### Band gap, mean nearest-neighbour distance and layer spacing of sheets that contain platinum

The values in the following table are band gap, mean nearest-neighbour distance and layer spacing for 6 sheets that contain platinum, all computed with r2SCAN+rVV10 in VASP.

```
crystal                             form  band gap (eV)  mean nearest-neighbour distance (Å)  layer spacing (Å)
PtTe                            4 layers           0.00                                 2.60               6.76
PtSnSe2S2                       3 layers           1.18                                 2.47               5.80
PtSeS               parallel, Se over Se           0.84                                 2.44               5.33
PtSnSe4                         3 layers           0.67                                 2.55               5.96
Pt2Se3S                         2 layers           0.74                                 2.46               5.43
PtSe2      parallel, Se over a deeper Se           0.68                                 2.51               5.44
```

In most pairs of crystals, the one with the larger mean nearest-neighbour distance has the smaller band gap. For PtSnSe2S2 and PtSeS the order is different: PtSnSe2S2 has the larger mean nearest-neighbour distance (2.47 Å versus 2.44 Å), while its band gap (1.18 eV) is larger than that of PtSeS (0.84 eV).